**Density of states near the Fermi level, degree of spin polarisation near the Fermi level, formation energy and maximum atomic spin moment for crystals of space group I-4m2**

For each of 17 crystals of space group I-4m2, the file records the density of states near the Fermi level, degree of spin polarisation near the Fermi level, formation energy and maximum atomic spin moment as calculated with PBEsol using Quantum ESPRESSO.

| crystal | DOS within 0.2 eV of the Fermi level (states/eV per atom) | degree of spin polarisation (%) | formation energy (eV/atom) | max. spin moment of an atom (μB) |
|---|---|---|---|---|
| LaCoAuGe2 | 0.6 | 43.00 | −0.5371 | 1.30 |
| LaCoNiGe2 | 0.7 | 12.21 | −0.6488 | 0.95 |
| FePtB2 | 0.6 | 72.19 | −0.1378 | 0.77 |
| LaCoCuGe2 | 0.7 | 39.41 | −0.5427 | 0.88 |
| Li2MnCoO4 | 0.2 | 8.09 | −1.6972 | 2.78 |
| NbMnO4 | 0.2 | 74.62 | −2.2561 | 3.19 |
| FePdB2 | 0.6 | 70.63 | −0.2035 | 0.82 |
| Na2MnNiO4 | 0.3 | 24.59 | −1.3414 | 2.85 |
| CoNiPt2 | 1.2 | 58.02 | −0.0551 | 1.92 |
| FeNiB2 | 0.6 | 51.90 | −0.3671 | 0.96 |
| MnMoB2 | 0.3 | 24.47 | −0.5517 | 1.66 |
| Zn4CuO5 | 0.3 | 68.91 | −1.2338 | 0.57 |
| Fe2CoNi | 0.8 | 55.68 | 0.0107 | 2.60 |
| TaVO4 | 0.5 | 91.10 | −2.6269 | 1.44 |
| CrWCN | 0.6 | 21.32 | −0.1009 | 1.77 |
| CaCoNiAs2 | 0.8 | 35.30 | −0.6241 | 0.71 |
| CoCuPt2 | 1.0 | 53.19 | −0.0268 | 1.89 |

NbMnO4 has the largest maximum atomic spin moment of all entries, at 3.19 μB. At the other end is Zn4CuO5, with 0.57 μB. No consistent link between density of states near the Fermi level and maximum atomic spin moment is apparent in these data. The 4 crystals that contain manganese have a mean maximum atomic spin moment of 2.62 μB. For the remaining entries the mean is 1.28 μB. Along FeNiB2 0.96 μB, FePdB2 0.82 μB, FePtB2 0.77 μB, where one element is swapped for its heavier group neighbour at each step, the maximum atomic spin moment falls steadily.